## Density, density of states near the Fermi level and lattice parameter a for crystals of space group I4/m

We calculated the density, density of states near the Fermi level and lattice parameter a of 14 crystals of space group I4/m with PBE, using CP2K. The values are collected below.

| crystal | density (g/cm³) | DOS within 0.2 eV of the Fermi level (states/eV per atom) | a (Å) |
|---|---|---|---|
| Li4NbO4 | 3.1 | 0.031 | 7.742 |
| Sr2RuPbO6 | 6.5 | 0.170 | 5.830 |
| Ta4N5 | 13.1 | 0.170 | 6.853 |
| Nb4N5 | 7.1 | 0.215 | 6.911 |
| Ca2TiRuO6 | 4.6 | 0.247 | 5.444 |
| Ca2TiTaO6 | 5.6 | 0.259 | 5.506 |
| Sr2ZrRuO6 | 5.7 | 0.268 | 5.729 |
| Hf5CN4 | 13.6 | 0.281 | 7.186 |
| Sb4N5 | 6.5 | 0.290 | 7.769 |
| Li4MoO4 | 3.2 | 0.292 | 7.720 |
| Ti5CN4 | 5.3 | 0.398 | 6.750 |
| Al4Ni | 3.8 | 0.406 | 6.149 |
| Ni4W | 11.9 | 0.946 | 5.736 |
| NbNi4 | 8.9 | 1.175 | 5.813 |

Knowing the lattice parameter a of a crystal in this table says little about its density of states near the Fermi level. The mean density of states near the Fermi level is 0.842 states/eV per atom for the 3 crystals that contain nickel and 0.238 states/eV per atom for all others. Of all entries, NbNi4 reaches the highest density of states near the Fermi level with 1.175 states/eV per atom, while Li4NbO4 stays at 0.031 states/eV per atom, the lowest value listed.